The following table contains calculated values: the surface energy and band gap of 12 films with (11-20) faces that contain oxygen, obtained with PBE in SIESTA 5.4.2.

```
crystal,crystal structure,film,surface energy (J/m²),band gap (eV)
BeO(11-20),wurtzite,10.8 Å,1.9,6.5
YAlO3(11-20),R-3c,5.3 Å,1.3,4.1
LaYO3(11-20),P3m1,5.7 Å,1.2,3.0
Li2TaNbO6(11-20),R-3,7.8 Å,1.2,2.6
CuScO2(11-20),P6_3/mmc,8.1 Å,1.1,2.2
Mg3ZnO4(11-20),R-3m,6.0 Å,2.1,1.5
MgZnCdO3(11-20),P3m1,7.8 Å,1.8,1.0
CoPdO2(11-20),R-3m,5.7 Å,1.5,0.0
TaWCO(11-20),P3m1,9.1 Å,0.9,0.0
LiNiSO(11-20),R3m,6.1 Å,0.8,0.0
NaTiO2(11-20),R-3m,9.0 Å,1.1,0.0
Ti2O(11-20),CdI2 type,8.9 Å,2.3,0.0
```

For this set, the band gap and the surface energy appear to be unrelated.